### Crystals of three elements: volume per atom and formation energy

For 8 crystals of three elements, the volume per atom and formation energy were calculated with PBE using Quantum ESPRESSO. The results are collected in the following table. Unlike the other columns, the mean atomic mass is not obtained from the calculations but from the composition.

<table>
<tr><th>crystal</th><th>mean atomic mass (u)</th><th>volume per atom (Å³)</th><th>formation energy (eV/atom)</th></tr>
<tr><td>Hf3Ni2Si3 (Cmcm)</td><td>92</td><td>15.344</td><td>−0.868</td></tr>
<tr><td>CdPbSe2 (I4/mcm)</td><td>119</td><td>25.897</td><td>−0.446</td></tr>
<tr><td>LaAl2Ge2 (P-3m1)</td><td>68</td><td>22.793</td><td>−0.475</td></tr>
<tr><td>VMo3P4 (Pmm2)</td><td>58</td><td>14.262</td><td>−0.726</td></tr>
<tr><td>Ti2Al3C4 (P6_3/mmc)</td><td>25</td><td>10.877</td><td>−0.440</td></tr>
<tr><td>YNi2Si2 (I4/mmm)</td><td>52</td><td>15.040</td><td>−0.850</td></tr>
<tr><td>La3ScAg4 (Im-3m)</td><td>112</td><td>26.218</td><td>−0.223</td></tr>
<tr><td>Hf5TiN6 (P-3m1)</td><td>85</td><td>11.391</td><td>−1.718</td></tr>
</table>

- A larger volume per atom generally goes together with a higher mean atomic mass in this table.
- YNi2Si2 and Hf5TiN6 run against this tendency. YNi2Si2 has the larger volume per atom of the two (15.040 Å³ against 11.391 Å³), yet its mean atomic mass is lower (52 u against 85 u).
- The volume per atom ranges from 10.877 Å³ for Ti2Al3C4 to 26.218 Å³ for La3ScAg4.